Point defects in crystals that contain ruthenium: calculated density of states near the Fermi level and change in volume per atom

The density of states near the Fermi level and change in volume per atom reported here for 9 point defects in crystals that contain ruthenium are calculated values. I obtained them with PBEsol, as implemented in the unnamed code, and list them in the table.

\begin{tabular}{lrrrr}
\hline
crystal & crystal structure & defect & DOS within 0.4 eV of the Fermi level (states/eV per atom) & change in volume (\%) \\
\hline
Al2CuRu & P4/mmm & Sn-doped, cell of 32 atoms & 0.3 & 1.7 \\
Al2NiRu & Heusler & Si-doped, cell of 32 atoms & 0.4 & -0.4 \\
Ru & hcp & 4.17\% Au & 0.9 & 1.0 \\
RuWO5 & Amm2 & 20\% N, +0.75\% biaxial strain in the (100) plane & 0.4 & 0.2 \\
TiRu & CsCl type & 12.5\% Mn & 0.5 & -0.9 \\
CoNi4Ru3 & P2/m & Pt-doped, cell of 32 atoms & 1.4 & 1.5 \\
Co3IrRu & Cm & 14.3\% Cu & 1.4 & -0.2 \\
RuO2 & Pa-3 & N-doped, cell of 48 atoms & 0.6 & 0.1 \\
BaRuO3 & R-3m & Se-doped, cell of 30 atoms & 0.6 & 5.8 \\
\hline
\end{tabular}

Across this set, the density of states near the Fermi level does not follow the change in volume per atom in any clear way.